## The maximum shift of a host atom, outward shift of the neighbours and defect formation energy of indium vacancies in crystals that contain arsenic

In this section we turn to 13 indium vacancies in crystals that contain arsenic, whose maximum shift of a host atom, outward shift of the neighbours and defect formation energy were calculated with PET-OMat-S using UPET and are set out in the table below.

| crystal | crystal structure | defect | max. shift of a host atom (Å) | mean outward shift of neighbours (Å) | defect formation energy (eV) |
|---|---|---|---|---|---|
| InPd5As | P4/mmm | In vacancy, cell of 27 atoms | 0.041 | −0.024 | 3.1 |
| Ga2In2AsP3 | R3m | In vacancy (next to 4 P), cell of 31 atoms | 0.218 | −0.202 | 3.6 |
| In4As3P | R3m | In vacancy (site 4 of 4), cell of 31 atoms | 0.229 | −0.182 | 3.2 |
| In3AsP2 | P3m1 | In vacancy (next to 4 P), cell of 23 atoms | 0.236 | −0.092 | 3.9 |
| ScGaInAs3 | P3m1 | In vacancy, cell of 23 atoms | 0.272 | −0.129 | 3.3 |
| GaIn2Sb2As | Pmn2_1 | In vacancy (next to 3 As and 1 Sb), cell of 23 atoms | 0.356 | −0.245 | 2.7 |
| GaIn2As3 | P3m1 | In vacancy (site 2 of 2), cell of 23 atoms | 0.364 | −0.261 | 2.9 |
| AlIn2AsP2 | P3m1 | In vacancy (next to 1 As and 3 P), cell of 23 atoms | 0.368 | −0.215 | 3.6 |
| GaIn2SbAs2 | P3m1 | In vacancy (next to 3 As and 1 Sb), cell of 23 atoms | 0.423 | −0.331 | 2.3 |
| Al3GaIn2As6 | C2/m | In vacancy, cell of 35 atoms | 0.506 | −0.070 | 0.9 |
| AlInAsP | Pmm2 | In vacancy, cell of 31 atoms | 0.526 | −0.299 | 3.5 |
| In4SbAs3 | Cm | In vacancy (site 5 of 6), cell of 31 atoms | 0.573 | −0.363 | 2.5 |
| AlInSbAs | P3m1 | In vacancy (next to 4 Sb), cell of 35 atoms | 0.637 | −0.540 | 1.2 |

A tendency can be seen between the two properties, in that a larger maximum shift of a host atom usually comes with a smaller outward shift of the neighbours. The tendency does not hold everywhere. Compared with the In vacancy in Ga2In2AsP3, the In vacancy in Al3GaIn2As6 has the larger maximum shift of a host atom (0.506 Å against 0.218 Å) but an outward shift of the neighbours that is larger, −0.070 Å against −0.202 Å. The defects considered here are neutral, and their energies refer to atoms exchanged with the pure elements.